Crystals of space group C2 that contain phosphorus, calculated band gaps

In the table below, 10 crystals of space group C2 that contain phosphorus are listed together with their band gaps, which were calculated with LAK using VASP. Relaxation of the crystal structures had been carried out with PBE in advance. The mean atomic mass is determined by the formula alone and does not come from the calculations.

\begin{tabular}{lrr}
\hline
crystal & mean atomic mass (u) & band gap (eV) \\
\hline
Ga4In4Sb3As3P2 & 86.9 & 0.3 \\
TaNbP2 & 84.0 & 0.0 \\
Nb4As3P & 78.4 & 0.0 \\
Ta3Nb3PN5 & 76.9 & 0.0 \\
Nb6AsP5 & 65.6 & 0.0 \\
NaFeP2S7 & 33.2 & 0.0 \\
NaCrP2S7 & 32.9 & 2.2 \\
NaVP2S7 & 32.8 & 1.0 \\
AlGa2P3O12 & 25.1 & 5.3 \\
Al2GaP3O12 & 22.7 & 5.6 \\
\hline
\end{tabular}

As a rule, the crystals with the higher mean atomic mass are those with the smaller band gap. An exception is found in Ga4In4Sb3As3P2 and Ta3Nb3PN5: Ga4In4Sb3As3P2 has the higher mean atomic mass of the two (86.9 u against 76.9 u), yet its band gap is larger than that of Ta3Nb3PN5 (0.3 eV against 0.0 eV). For the 3 crystals that contain gallium, the mean band gap is 3.7 eV. For the remaining crystals it is 0.5 eV.